For 10 point defects in crystals that contain gallium, the change in volume per atom and distance to the site's neighbours were calculated with SevenNet-0 in SevenNet, and the results are collected in the following table.

| crystal | crystal structure | defect | change in volume (%) | mean distance to neighbours (Å) |
|---|---|---|---|---|
| Ga3Pt2 | P-3m1 | 3.7% Cd | 0.88 | 2.7832 |
| Ga3InN4 | P3m1 | 16.7% Mn | −0.05 | 1.9873 |
| AlGaSbAs | R3m | Te-doped, cell of 28 atoms | 2.26 | 2.7618 |
| AlGa3P4 | P-43m | 8.33% Hg | 1.33 | 2.5409 |
| AlGa2InO6 | R3 | Zn-doped, cell of 40 atoms | 1.26 | 2.1463 |
| Al3Ga2 | C2/m | Zn-doped, cell of 30 atoms | −0.37 | 2.8870 |
| Sr2AlGa3Au4 | C222 | Pd-doped, cell of 30 atoms | −0.54 | 2.5297 |
| Ga6SbAs2P3 | P3m1 | 16.7% Fe | −3.81 | 2.3175 |
| YGaN2 | P-4m2 | Pb-doped, cell of 32 atoms | −0.43 | 2.2829 |
| AlGa3Sb4 | Amm2 | Te-doped, cell of 32 atoms | 0.66 | 2.8105 |

The distance to the site's neighbours ranges from 1.9873 Å for Ga3InN4 with 16.7% Mn to 2.8870 Å for Zn-doped Al3Ga2. Within this set of crystals, the distance to the site's neighbours shows no evident dependence on the change in volume per atom. Of the crystals listed, 6 contain aluminium. Their mean distance to the site's neighbours is 2.6127 Å, against 2.3427 Å for the others.